# Table of Young's modulus and elastic constant C44 for crystals that contain oxygen

The table lists the Young's modulus and elastic constant C44 of 9 crystals that contain oxygen. All values come from calculations with PBE in CP2K.

```
crystal                    Young's modulus (GPa)  C44 (GPa)
AlPO4 (I-4)                                 52.0      21.10
CaCuO2 (P4/mmm)                            157.8      32.37
ReMoO6 (P4mm)                              240.2      61.41
InAg3O2 (R-3m)                              13.6       4.67
WO3 (ReO3 type)                            331.5      71.78
LaScIn2O6 (P-6m2)                           74.9      33.76
BaSnO3 (cubic perovskite)                  209.6      91.35
ZnO (zinc blende)                          107.3      62.46
Lu2Hf2O7 (Fd-3m)                           248.4      89.60
```

The table shows a tendency for the Young's modulus to be higher when the elastic constant C44 is higher. Against the trend, the Young's modulus of BaSnO3 is lower than that of WO3, 209.6 GPa against 331.5 GPa, although its elastic constant C44 is higher, 91.35 GPa against 71.78 GPa. The table places BaSnO3 at the top in elastic constant C44 with 91.35 GPa and InAg3O2 at the bottom with 4.67 GPa. The elastic constant C44 hardly differs between ReMoO6 and ZnO, at 61.41 GPa and 62.46 GPa, while the Young's modulus differs clearly, at 240.2 GPa and 107.3 GPa.